Using revPBE in GPAW 26.7.0, we obtain the maximum gap near the Fermi level and maximum atomic spin moment of 9 point defects in crystals that contain oxygen. The table below lists the results. Before these calculations, the crystal structures are relaxed with PBEsol.

```
crystal    crystal structure                                      defect  max. gap near the Fermi level (eV)  max. spin moment of an atom (μB)
ZnHgSeSO8                 Pm                   N-doped, cell of 24 atoms                                0.61                             0.311
HfSiO4              I4_1/amd                  Nb-doped, cell of 36 atoms                                3.29                             0.755
ZnN2O6                  Pa-3                  Al-doped, cell of 36 atoms                                3.13                             0.046
YAl3O6                    R3                  Hf-doped, cell of 40 atoms                                4.71                             0.485
ScAl2GaO6                 Cm  Al vacancy (site 2 of 2), cell of 29 atoms                                3.53                             0.442
HfTi3O8                 Cmmm   O vacancy (site 2 of 3), cell of 23 atoms                                2.29                             0.334
Si2GeSnO8               Cmmm                  Bi-doped, cell of 48 atoms                                0.94                             0.205
Zn3SO6                    R3                  Cu-doped, cell of 40 atoms                                0.99                             0.541
SiO2                      P1                  Ga-doped, cell of 24 atoms                                5.44                             0.132
```

The table shows no clear relation between the maximum atomic spin moment and the maximum gap near the Fermi level. Nb-doped HfSiO4 has the largest maximum atomic spin moment in the table, 0.755 μB, and Al-doped ZnN2O6 has the smallest, 0.046 μB.